We ran LAK calculations in VASP 6.6.1 for 10 crystals with the wurtzite structure. The table shows the resulting lattice parameter a, effective hole mass and effective electron mass. Mean atomic masses were not calculated. They were taken from the formulas.

| crystal | mean atomic mass (u) | a (Å) | hole mass (mₑ) | electron mass (mₑ) |
|---|---|---|---|---|
| MgS | 28 | 4.020 | 0.828 | 0.293 |
| AlN | 20 | 3.113 | 0.708 | 0.319 |
| MgTe | 76 | 4.608 | 0.519 | 0.198 |
| AlP | 29 | 3.879 | 0.478 | 0.337 |
| GaN | 42 | 3.224 | 0.453 | 0.190 |
| AlAs | 51 | 4.043 | 0.333 | 0.335 |
| CdSe | 96 | 4.416 | 0.324 | 0.115 |
| GaP | 50 | 3.887 | 0.300 | 0.210 |
| InP | 73 | 4.218 | 0.243 | 0.100 |
| AlSb | 74 | 4.418 | 0.225 | 0.169 |

The largest effective electron mass in the table belongs to AlP, at 0.337 mₑ. The smallest belongs to InP, at 0.100 mₑ. A larger effective electron mass mostly goes with a lower mean atomic mass here.

Compare MgTe (effective electron mass 0.198 mₑ, mean atomic mass 76 u) with InP (effective electron mass 0.100 mₑ, mean atomic mass 73 u). Here the crystal with the larger effective electron mass has the higher mean atomic mass. Among the entries, 4 contain aluminium. Their effective electron mass averages 0.290 mₑ, while the other crystals average 0.184 mₑ. In the series AlN 0.319 mₑ, AlP 0.337 mₑ, AlAs 0.335 mₑ, AlSb 0.169 mₑ, the effective electron mass shows no steady trend.